### Crystals of space group R-3m: elastic constant C33 and elastic constant C11

This section collects elastic constant C33 and elastic constant C11 for 18 crystals of space group R-3m. All values are my own PET-MAD-S 1.6 results from UPET.

```
crystal	C33 (GPa)	C11 (GPa)
Si2CN	570	524
TiCu	261	174
YSc2Al2N5	460	404
AgHF2	89	47
TaAlC2	535	523
Cd2AsI	76	71
LiIn2Ag2	103	75
La2CF	114	141
Zr7C3N4	378	409
Pb2NCl	99	77
ScCuTe2	96	88
AlCu2Ag	237	221
Ag4AsF	168	107
Cs2ClF	29	28
LiYF4	51	145
Zr2SeC	301	266
Zn4GaInOs2	239	219
SrMgS2	116	107
```

Si2CN has the highest elastic constant C11 in the table, at 524 GPa, and Cs2ClF the lowest, at 28 GPa. Crystals with a higher elastic constant C11 mostly have a higher elastic constant C33 as well. The tendency does not hold for LiYF4 and LiIn2Ag2. Although LiYF4 has the higher elastic constant C11, 145 GPa compared with 75 GPa, its elastic constant C33 of 51 GPa is lower than the 103 GPa of LiIn2Ag2. Taking only the 5 crystals that contain carbon, the mean elastic constant C11 is 373 GPa, compared with 136 GPa for all other entries.